Sheets that contain magnesium: ionisation energy and minimum direct gap

The table below lists the ionisation energy and minimum direct gap of 14 sheets that contain magnesium, all calculated with HSE06@PBE in GPAW 26.7.0. The structures used here come from an earlier relaxation with PBE+D3(BJ).

| crystal | form | ionisation energy (eV) | minimum direct gap (eV) |
|---|---|---|---|
| MgZnH4O4 | single layer | 5.5 | 4.440 |
| MgH2O2 | 5 layers | 5.9 | 5.017 |
| Mg2Br3Cl | 2 layers | 8.1 | 5.968 |
| Mg2SnBr6 | single layer | 6.8 | 4.034 |
| MgZnCl4 | 2 layers | 8.9 | 6.065 |
| MgBr2 | single layer | 8.1 | 6.029 |
| MgCdCl4 | single layer | 8.9 | 5.612 |
| MgZnI4 | single layer | 6.8 | 3.285 |
| MgPb3I8 | single layer | 6.6 | 3.406 |
| MgZnBr4 | 3 layers | 7.9 | 4.706 |
| MgCl2 | 4 layers | 9.0 | 7.085 |
| MgHgI4 | 2 layers | 6.8 | 2.716 |
| CaMgCl4 | 2 layers | 9.1 | 6.892 |
| Mg4H2O5 | 2 layers | 5.0 | 4.167 |

Looking down the minimum direct gap column, the largest value belongs to MgCl2 (7.085 eV) and the smallest to MgHgI4 (2.716 eV). On the whole, crystals with a higher ionisation energy also have a larger minimum direct gap, though not every pair follows this. MgZnI4 goes against this: its ionisation energy is higher than that of MgZnH4O4 (6.8 eV against 5.5 eV), yet its minimum direct gap is smaller (3.285 eV against 4.440 eV). Taking the 3 crystals that contain iodine on their own, their minimum direct gap averages 3.136 eV. For the remaining crystals the mean is 5.456 eV.